### Calculated bulk modulus, longitudinal speed of sound and Debye temperature of crystals of space group Pm that contain oxygen

Using GPAW 26.7.0 with PBEsol, I obtained bulk modulus, longitudinal speed of sound and Debye temperature for 7 crystals of space group Pm that contain oxygen. These are listed in the table.

```
crystal    bulk modulus (GPa)  longitudinal speed of sound (km/s)  elastic Debye temperature (K)
BaSrTe2O6                  51                                 3.7                            234
ZnGeO2                     31                                 3.3                            254
K2Y2S3O                    43                                 4.9                            335
MgZn2CdO4                 125                                 5.6                            357
K2Y2SO3                    64                                 5.4                            385
CdGeH2O4                  138                                 6.1                            520
Si2GeSnO8                 250                                 8.9                            795
```

The largest value of Debye temperature in this set, 795 K, is that of Si2GeSnO8. The smallest, 234 K, is that of BaSrTe2O6. In most cases I see a higher longitudinal speed of sound go along with a higher Debye temperature. An exception is ZnGeO2: its Debye temperature (254 K) is higher than that of BaSrTe2O6 (234 K), yet its longitudinal speed of sound (3.3 km/s) is lower than that of BaSrTe2O6 (3.7 km/s). The mean Debye temperature is 523 K for the 3 crystals that contain germanium and 328 K for those that do not.